# Gap between filled and empty levels and maximum atomic spin moment of phosphorus-doped crystals

Below, 7 phosphorus-doped crystals are listed together with their gap between filled and empty levels and maximum atomic spin moment. All values were computed in VASP with LDA. Prior to these calculations, all structures were relaxed with PBEsol.

| crystal | crystal structure | defect | gap between filled and empty levels (eV) | max. spin moment of an atom (μB) |
|---|---|---|---|---|
| In4SnS8 | R3m | P-doped, cell of 26 atoms | 0.000 | 0.25 |
| GeO2 | P4_2/mnm | P-doped, cell of 24 atoms | 0.000 | 0.37 |
| ZrO2 | P4_2/nmc | P-doped, cell of 24 atoms | 0.124 | 0.26 |
| Si3GeO8 | Cmmm | P-doped, cell of 24 atoms | 0.342 | 0.38 |
| ThHfSi2O8 | I-4m2 | P-doped, cell of 36 atoms | 0.385 | 0.30 |
| HfSiO4 | P-6m2 | P-doped, cell of 36 atoms | 0.786 | 0.33 |
| SiGeO4 | P2_1 | P-doped, cell of 24 atoms | 0.802 | 0.36 |

A comparison of the maximum atomic spin moment and gap between filled and empty levels columns reveals no consistent trend. Averaged over the 4 crystals that contain silicon, the gap between filled and empty levels is 0.579 eV. For the remaining crystals the mean is 0.041 eV.